## Calculated electron affinity and minimum direct gap of films that contain germanium

Calculations with LDA in Quantum ESPRESSO 7.5 yield the electron affinity and minimum direct gap of the 10 films that contain germanium in the table. The crystal structures had been relaxed beforehand with r2SCAN.

```
crystal,crystal structure,film,electron affinity (eV),minimum direct gap (eV)
GeSe2O6(010),P2_1/c,7.0 Å,4.403,3.358
GeO2(110),I-42d,9.0 Å,6.103,2.278
Al2Ge2O7(001),C2/c,9.1 Å,4.775,3.441
SiGe(0001),P-6m2,"19.3 Å, H-capped",3.938,0.539
Ge2TeSe(010),Cm,12.1 Å,4.431,0.902
Si6GeC(11-20),R3m,3.7 Å,4.620,0.799
BaGeO3(001),P2_12_12_1,19.3 Å,2.169,3.410
ZrGeO4(001),I4_1/a,10.5 Å,3.995,3.851
SiGeO4(001),P-42_1m,11.2 Å,5.623,1.050
GeSnTeSe(11-20),R3m,10.5 Å,4.396,0.680
```

No clear relation between minimum direct gap and electron affinity emerges from the table. GeSe2O6(010) and BaGeO3(001) have nearly the same minimum direct gap, 3.358 eV and 3.410 eV, but clearly different values of electron affinity, 4.403 eV and 2.169 eV.